The table lists 17 crystals that contain zirconium with their density of states near the Fermi level and volume per atom. All values were calculated with PBE in VASP.

```
crystal	structure	DOS within 0.2 eV of the Fermi level (states/eV per atom)	volume per atom (Å³)
Zr2Nb3N5	R-3m	0.443	11.297
ZrTiSi4	F222	0.358	15.499
ZrAg3B2	P6/mmm	0.372	14.672
ZrCu6Mo	Pmm2	0.431	13.761
ZrNb3C4	R-3m	0.335	11.663
Zr3TiN4	I4/mmm	0.387	11.593
LiZrNbCo	Pmm2	0.976	15.838
Zr3NbC4	R-3m	0.272	12.565
ZrCr3B2	P6/mmm	0.657	11.473
CeZr	R-3m	2.543	25.433
ZrAlC2	R-3m	0.590	11.568
ZrHf2NbN4	P2/m	0.368	11.580
Zr3HfCN3	R3m	0.303	12.270
ZrFePdSi2	I-4m2	0.550	14.847
ZrVN2	P4/mmm	0.732	10.789
ZrHfTaO6	P3m1	0.686	10.848
ZrVMn	Imma	0.849	15.419
```

The volume per atom says little about the density of states near the Fermi level here. The two do not follow each other in any clear way. The highest density of states near the Fermi level belongs to CeZr, with 2.543 states/eV per atom. The lowest density of states near the Fermi level belongs to Zr3NbC4, with 0.272 states/eV per atom.

Whether each crystal can be made is not shown by these calculations. Some exist only on paper.